The volume per atom and density of 11 crystals of space group P-1 were calculated with PET-OMat-S+D3(BJ) in UPET and are gathered in the table that follows. No calculation lies behind the mean atomic mass, which is determined by the composition given in the formula.

\begin{tabular}{lrrr}
\hline
crystal & volume per atom (Å³) & mean atomic mass (u) & density (g/cm³) \\
\hline
Na5H7Se4O18 & 11.913 & 21.3 & 2.98 \\
Na4TeO5 & 12.167 & 30.0 & 4.09 \\
Zr2HfTiO8 & 12.177 & 44.7 & 6.10 \\
CsP2H5O8 & 12.178 & 20.5 & 2.79 \\
SrV2P4O14 & 12.464 & 25.6 & 3.41 \\
ReSeS & 19.163 & 99.1 & 8.59 \\
AlInAg2Cl8 & 23.862 & 53.4 & 3.72 \\
MgZnBr3Cl & 25.005 & 60.8 & 4.04 \\
Bi6Te3Se4S2 & 29.356 & 134.4 & 7.61 \\
RbIn2AgBr8 & 30.940 & 88.5 & 4.75 \\
SbI3Cl8 & 31.652 & 65.5 & 3.44 \\
\hline
\end{tabular}

On the whole, the mean atomic mass follows the volume per atom. Where the volume per atom is larger, the mean atomic mass is usually higher too. Compare CsP2H5O8 with Na4TeO5. The former has the larger volume per atom, 12.178 Å³ against 12.167 Å³, but its mean atomic mass is lower, 20.5 u against 30.0 u. The 5 crystals that contain oxygen have a mean volume per atom of 12.180 Å³, while the remaining ones average 26.663 Å³. No crystal here exceeds SbI3Cl8 in volume per atom, and none falls below Na5H7Se4O18, whose value of 11.913 Å³ compares with 31.652 Å³ for SbI3Cl8.